PBE calculations in VASP supply the elastic constant C12, minimum direct gap and Debye temperature for the 11 crystals of three elements of this table.

\begin{tabular}{lrrrr}
\hline
crystal & structure & C12 (GPa) & minimum direct gap (eV) & elastic Debye temperature (K) \\
\hline
Ru4Si3Ge & R3 & 136.0 & 0.29 & 464.2 \\
CaGa2P2 & P6\_3/mmc & 32.4 & 0.68 & 418.1 \\
CdPb2Te3 & P-3m1 & 30.9 & 0.81 & 151.1 \\
NaMgSb & P4/nmm & 6.0 & 1.13 & 235.5 \\
Sc4AlN5 & R-3m & 115.1 & 1.32 & 872.6 \\
Mg4TeSe3 & R3m & 31.2 & 1.52 & 232.4 \\
Mg2PCl & P3m1 & 35.9 & 1.78 & 311.4 \\
CsCdCl3 & cubic perovskite & 18.8 & 2.12 & 204.0 \\
RbKH2 & R-3m & 6.7 & 3.11 & 240.2 \\
LaGaO3 & R-3c & 124.8 & 3.47 & 474.1 \\
Hf3SiO8 & P-43m & 160.3 & 4.28 & 479.5 \\
\hline
\end{tabular}

The Debye temperature and the elastic constant C12 mostly rise together across the table. One exception is NaMgSb. It has a higher Debye temperature than CdPb2Te3, 235.5 K against 151.1 K, but a lower elastic constant C12, 6.0 GPa against 30.9 GPa. The elastic constant C12 ranges from 6.0 GPa for NaMgSb to 160.3 GPa for Hf3SiO8. A mean elastic constant C12 of 24.4 GPa holds for the 3 crystals that contain magnesium, and one of 78.1 GPa for the others.